Calculated mean nearest-neighbour distance, density and formation energy of crystals of space group Imm2 that contain nitrogen

Here we consider 8 crystals of space group Imm2 that contain nitrogen and report their mean nearest-neighbour distance, density and formation energy, which were calculated at the PET-MAD-S 1.6 level with UPET.

| crystal | mean nearest-neighbour distance (Å) | density (g/cm³) | formation energy (eV/atom) |
|---|---|---|---|
| ZrHf2TaNbN5 | 2.2169 | 11.54 | -1.60 |
| Sc3AlInN5 | 2.1646 | 5.24 | -1.54 |
| Ta3NbN4 | 2.2136 | 13.33 | -1.36 |
| VMoN2 | 2.1161 | 7.79 | -0.96 |
| NbMoN2 | 2.1939 | 8.63 | -0.90 |
| Ga2InN3 | 1.9773 | 6.48 | -0.46 |
| SrGe6N8 | 1.8771 | 5.16 | -0.36 |
| In2BAsN2 | 1.8598 | 6.42 | -0.17 |

Of all entries, Ta3NbN4 shows the highest density and SrGe6N8 the lowest. A higher density generally goes along with a larger mean nearest-neighbour distance in this set. Among the departures from this tendency is Ga2InN3. Its density of 6.48 g/cm³ exceeds the 5.24 g/cm³ of Sc3AlInN5, whereas its mean nearest-neighbour distance (1.9773 Å) is smaller than the 2.1646 Å found for Sc3AlInN5. If we separate the 3 crystals that contain niobium from the rest, their mean density is 11.17 g/cm³, against 6.22 g/cm³ for the others.

These results do not establish that each crystal can actually be made. Some of the structures considered exist only on paper.